For 13 crystals that contain silver, the minimum direct gap and formation energy were calculated with PBE+D3(BJ) in GPAW. The values are collected in the following table. The mean atomic mass follows from the chemical formula, so it does not depend on the calculations.

| crystal | structure | mean atomic mass (u) | minimum direct gap (eV) | formation energy (eV/atom) |
|---|---|---|---|---|
| AgSbH4O4 | P2/m | 29.8 | 1.2 | -0.778 |
| AlAgCl4 | C2/m | 46.1 | 3.1 | -1.216 |
| Ag2PH2Cl | Pm | 47.4 | 1.0 | 0.127 |
| GaAgCl4 | C2/m | 53.2 | 2.0 | -0.944 |
| AgSbO2 | P4mm | 65.4 | 1.0 | -0.658 |
| ScAgBr4 | P2/m | 78.7 | 1.3 | -1.438 |
| CuAgBr2 | P-4m2 | 82.8 | 0.7 | -0.292 |
| AgBiSCl2 | Cmcm | 84.0 | 1.1 | -0.727 |
| AgSbBr4 | P2/m | 91.5 | 1.4 | -0.692 |
| BaAgTeF | P4/nmm | 97.9 | 1.6 | -1.978 |
| ScAgI4 | P2/m | 110.1 | 0.8 | -1.178 |
| AgAuBr2 | P3m1 | 116.2 | 0.3 | -0.172 |
| AgAuI2 | P3m1 | 139.7 | 0.8 | -0.233 |

The minimum direct gap and the formation energy tend to move in opposite directions: where the minimum direct gap is larger, the formation energy is mostly lower. The trend does not hold for AgSbBr4 and ScAgI4. Although the minimum direct gap of AgSbBr4 is larger, at 1.4 eV compared with 0.8 eV, its formation energy is higher: -0.692 eV/atom against -1.178 eV/atom.

Of all entries, AlAgCl4 shows the largest minimum direct gap and AgAuBr2 the smallest, with values of 3.1 eV and 0.3 eV. A mean minimum direct gap of 1.8 eV is found for the 4 crystals that contain chlorine, compared with 1.0 eV for the rest.